### Mean nearest-neighbour distance and formation energy of crystals of space group C2/m that contain selenium

Listed below are the mean nearest-neighbour distance and formation energy of 8 crystals of space group C2/m that contain selenium. All values were obtained from calculations with PET-OMat-S in UPET.

```
crystal      mean nearest-neighbour distance (Å)  formation energy (eV/atom)
Hg4Te2SeS                                  2.896                       0.018
Ge4SnSe4S                                  2.748                      −0.235
Ge4Sn3Se7                                  2.823                      −0.296
Pb3TeSe2                                   3.127                      −0.509
Pb5TeSe4                                   3.113                      −0.531
SnPb5Se6                                   3.071                      −0.545
Nb5Se2S2                                   2.573                      −0.777
Mg3SnPb2Se6                                2.858                      −0.840
```

In this set, the formation energy is highest for Hg4Te2SeS and lowest for Mg3SnPb2Se6, with values of 0.018 eV/atom and −0.840 eV/atom. In this set of crystals, the formation energy shows no clear dependence on the mean nearest-neighbour distance.